### Crystals that contain indium, calculated volume per atom, minimum direct gap and effective electron mass

Given below: volume per atom, minimum direct gap and effective electron mass of 7 crystals that contain indium. All values were calculated with PBEsol, using VASP.

```
crystal	structure	volume per atom (Å³)	minimum direct gap (eV)	electron mass (mₑ)
Sc3InO6	R-3	11.891	3.942	0.53
InSnBr3	Pnma	31.598	1.908	0.32
Sc2AlInN4	Cm	10.856	1.539	0.52
In4GeO8	C2/m	13.269	1.304	0.20
Y3AlIn2N6	P31m	15.583	0.960	0.16
Sc2AlInN4	Imma	10.920	0.938	0.38
YSc2InN4	P4mm	12.404	0.308	0.24
```

Volume per atom and effective electron mass mostly run opposite: a larger volume per atom usually means a smaller effective electron mass. This does not hold for InSnBr3 and In4GeO8. The volume per atom of InSnBr3, 31.598 Å³, exceeds the 13.269 Å³ of In4GeO8, but the effective electron mass of InSnBr3 is larger: 0.32 mₑ against 0.20 mₑ. Sc3InO6 has the largest effective electron mass in the table, 0.53 mₑ, and Y3AlIn2N6 the smallest, 0.16 mₑ.